Each row is one of 8 crystals of space group P-43m, with its calculated band gap and mean nearest-neighbour distance. The method was WC, and the program was SIESTA 5.4.2.

```
crystal    band gap (eV)  mean nearest-neighbour distance (Å)
TaCu3Te4           1.020                                2.604
Y3ZnTlP4           0.872                                2.623
CrReO4             0.000                                1.811
GaAl3N4            3.326                                1.907
Si5Sn3             0.447                                2.479
Hg4SeS3            0.000                                2.584
Mg3SbAsP4          0.000                                2.569
Si7C               0.000                                2.132
```

The band gap does not follow the mean nearest-neighbour distance in any clear way. Y3ZnTlP4 has the largest mean nearest-neighbour distance in the table, 2.623 Å. CrReO4 has the smallest mean nearest-neighbour distance, 1.811 Å.